**Table of maximum atomic spin moments for crystals that contain potassium**

I calculated the maximum atomic spin moments of 13 crystals that contain potassium with LDA, using CP2K, and collected the results in the following table. Before these calculations, all structures had been relaxed with PBE. No calculation was needed for the mean atomic mass, as it was obtained from the formula of each crystal.

```
crystal          structure  max. spin moment of an atom (μB)  mean atomic mass (u)
KNaNiF4               I4mm                              1.52                    28
KMnF3     cubic perovskite                              4.89                    30
KMnO2                I-42d                              3.33                    32
KCrF3                 C2/m                              3.98                    30
KMnP2S7                 C2                              3.91                    35
K2MgCrF6            I4/mmm                              3.95                    27
KLaCr2O6            P4/mmm                              2.02                    38
KCrP2S7                 C2                              3.11                    34
K2Mn2O3             P2_1/c                              4.71                    34
RbKMnF4               I4mm                              4.87                    36
KCoO2                I-42d                              2.32                    33
K2MgMnF6              C2/m                              4.86                    27
KNiO2                I-42d                              1.15                    32
```

No clear relation between mean atomic mass and maximum atomic spin moment could be seen in this table. The 6 crystals that contain manganese had a mean maximum atomic spin moment of 4.43 μB, while the mean for the remaining crystals was 2.58 μB.